### Table of Fermi velocity and lattice parameter a for crystals with the half-Heusler structure

We list 8 crystals with the half-Heusler structure in the table below. Each row shows the Fermi velocity and lattice parameter a of one crystal. These values were computed with PBEsol in VASP 6.6.1.

```
crystal  mean Fermi velocity (×10⁵ m/s)  a (Å)
ZnInGe                             9.27  6.412
NiPdSi                             6.88  5.526
PtSiC                              5.57  5.426
PdSiC                              5.12  5.389
NiSiC                              4.88  5.004
PtWSi                              2.87  5.880
CuPtIr                             2.40  5.666
CePtBi                             0.57  6.763
```

The largest lattice parameter a belongs to CePtBi. The smallest lattice parameter a belongs to NiSiC. Knowing the Fermi velocity of a crystal here says little about its lattice parameter a. The mean lattice parameter a is 5.445 Å for the 5 crystals that contain silicon. It is 6.280 Å for all other crystals. Going down the group in NiSiC 5.004 Å, PdSiC 5.389 Å, PtSiC 5.426 Å, the lattice parameter a increases step by step.